The table below holds the interlayer binding energy and band gap of 6 sheets that contain tin. All values were calculated with PBE+D3(BJ) in GPAW.

| crystal | form | binding energy of the two layers (J/m²) | band gap (eV) |
|---|---|---|---|
| SnS2 | turned 180°, S over Sn | 0.3009 | 1.463 |
| SnSeS | parallel, S over S | 0.3291 | 0.815 |
| SnSe2 | parallel, Se over a deeper Se | 0.3512 | 0.663 |
| ZnSnTe2 | turned 180°, Te over a hollow | 0.3557 | 0.211 |
| SnTeSe | turned 180°, Te over Te | 0.4314 | 0.000 |
| SnTe2 | turned 180°, Te over Sn | 0.4748 | 0.000 |

The interlayer binding energy of SnTe2, 0.4748 J/m², is the highest in the table, and that of SnS2, 0.3009 J/m², is the lowest. Crystals with a larger band gap tend to have a lower interlayer binding energy. A mean interlayer binding energy of 0.4206 J/m² holds for the 3 crystals that contain tellurium, and one of 0.3271 J/m² for the others.